Computed values of defect formation energy, outward shift of the neighbours and maximum shift of a host atom for point defects in crystals that contain indium

Listed below are 9 point defects in crystals that contain indium with their defect formation energy, outward shift of the neighbours and maximum shift of a host atom. The values were calculated in UPET at the PET-OMat-S level.

| crystal | crystal structure | defect | defect formation energy (eV) | mean outward shift of neighbours (Å) | max. shift of a host atom (Å) |
|---|---|---|---|---|---|
| Al2GaIn2As5 | R3m | Ga-on-In antisite (site 2 of 2), cell of 30 atoms | −0.32 | −0.1 | 0.147 |
| GaInAg9Bi | P3m1 | Ag vacancy (next to 8 Ag, 1 Bi, 1 Ga and 2 In), cell of 35 atoms | 0.38 | 0.0 | 0.258 |
| Zr3AlIn2 | P4/mmm | Al-on-Zr antisite (next to 8 In and 4 Zr), cell of 24 atoms | 0.44 | 0.0 | 0.041 |
| Sc4InN5 | C2/m | N vacancy (next to 2 In and 4 Sc), cell of 29 atoms | 2.31 | 0.0 | 0.187 |
| Al3InP4 | P-43m | In-on-P antisite, cell of 32 atoms | 3.54 | 0.2 | 0.255 |
| Sc3In2N5 | R-3m | N vacancy (next to 6 Sc), cell of 29 atoms | 3.68 | 0.1 | 0.099 |
| AlInP2 | P3m1 | Al-on-P antisite (next to 4 Al), cell of 32 atoms | 3.69 | 0.2 | 0.176 |
| Al3InN4 | P3m1 | In vacancy, cell of 31 atoms | 4.97 | 0.1 | 0.150 |
| In2CdO4 | spinel | Cd vacancy, cell of 27 atoms | 5.44 | 0.1 | 0.114 |

Of the crystals in the table, the Cd vacancy in In2CdO4 had the highest defect formation energy, at 5.44 eV, and the Ga-on-In antisite in Al2GaIn2As5 the lowest, at −0.32 eV. In most cases, a larger outward shift of the neighbours went with a higher defect formation energy.

One counterexample was the In-on-P antisite in Al3InP4, whose outward shift of the neighbours of 0.2 Å was larger than that of the In vacancy in Al3InN4, at 0.1 Å. Its defect formation energy, 3.54 eV, was nevertheless lower than the 4.97 eV found for the In vacancy in Al3InN4. In the comparison of the Al-on-P antisite in AlInP2 with the Cd vacancy in In2CdO4, the tendency was broken as well. The outward shift of the neighbours of the Al-on-P antisite in AlInP2 was larger than that of the Cd vacancy in In2CdO4 (0.2 Å against 0.1 Å), but its defect formation energy was lower (3.69 eV against 5.44 eV).